Band gap, surface energy, mean nearest-neighbour distance and ionisation energy for a set of films that contain cadmium

The band gap, surface energy, mean nearest-neighbour distance and ionisation energy given here for 7 films that contain cadmium were calculated, with WC as the method and SIESTA 5.4.2 as the code.

| crystal | crystal structure | film | band gap (eV) | surface energy (J/m²) | mean nearest-neighbour distance (Å) | ionisation energy (eV) |
|---|---|---|---|---|---|---|
| CdSn2Te3(10-10) | P-3m1 | 11.6 Å | 0.3 | 0.457 | 2.9606 | 4.6 |
| CdSe(10-10) | wurtzite | 7.5 Å | 1.5 | 0.335 | 2.5892 | 5.7 |
| Cd4PbS5(010) | C2/m | 3.9 Å | 1.9 | 0.488 | 2.5007 | 5.4 |
| CdS(10-10) | P6_3mc | 10.9 Å | 1.3 | 0.510 | 2.4747 | 5.9 |
| Li2ZnCdP2(11-20) | R3m | 6.3 Å | 0.8 | 0.737 | 2.4742 | 4.2 |
| CdZnS2(11-20) | P3m1 | 3.9 Å | 3.0 | 0.408 | 2.3223 | 6.2 |
| CdCN2(110) | I-42d | 13.8 Å | 2.5 | 0.275 | 1.4766 | 5.9 |

CdZnS2(11-20) has the highest ionisation energy in the table, 6.2 eV, and Li2ZnCdP2(11-20) the lowest, 4.2 eV. In most cases, the crystal with the larger band gap also has the higher ionisation energy.

An example that does not fit is Cd4PbS5(010), whose band gap (1.9 eV) is larger than that of CdS(10-10) (1.3 eV), although its ionisation energy (5.4 eV) is lower than that of CdS(10-10) (5.9 eV). If we take only the 3 crystals that contain sulfur, the mean ionisation energy is 5.8 eV, compared with 5.1 eV for the remaining ones.